Results for crystals that contain aluminium: maximum zone-centre phonon frequency without LO shift, Poisson's ratio and density

The values in this table come from PBE calculations in VASP and cover the maximum zone-centre phonon frequency without LO shift, Poisson's ratio and density of 8 crystals that contain aluminium. The formula alone fixes the mean atomic mass, so this column is not a calculated result.

\begin{tabular}{lrrrrr}
\hline
crystal & structure & max. phonon at Γ, no LO shift (cm⁻¹) & mean atomic mass (u) & Poisson's ratio & density (g/cm³) \\
\hline
Al2InSb3 & P3m1 & 308 & 89 & 0.262 & 4.59 \\
TiAl2Pt & Heusler & 316 & 74 & 0.331 & 8.12 \\
Al2SbAs & P3m1 & 345 & 63 & 0.259 & 3.88 \\
AlFe3 & Fm-3m & 352 & 49 & 0.335 & 6.83 \\
Al4Sb2AsP & Pm & 393 & 57 & 0.255 & 3.67 \\
Al2AsP & Cm & 415 & 40 & 0.258 & 3.00 \\
Al7As5P2 & R3m & 440 & 45 & 0.255 & 3.26 \\
Al5As2P3 & I-4m2 & 451 & 38 & 0.258 & 2.87 \\
\hline
\end{tabular}

Where the Poisson's ratio is higher, the density is mostly higher too. Al2AsP departs from this tendency: its Poisson's ratio is higher than that of Al4Sb2AsP (0.258 against 0.255), yet its density is lower (3.00 g/cm³ against 3.67 g/cm³).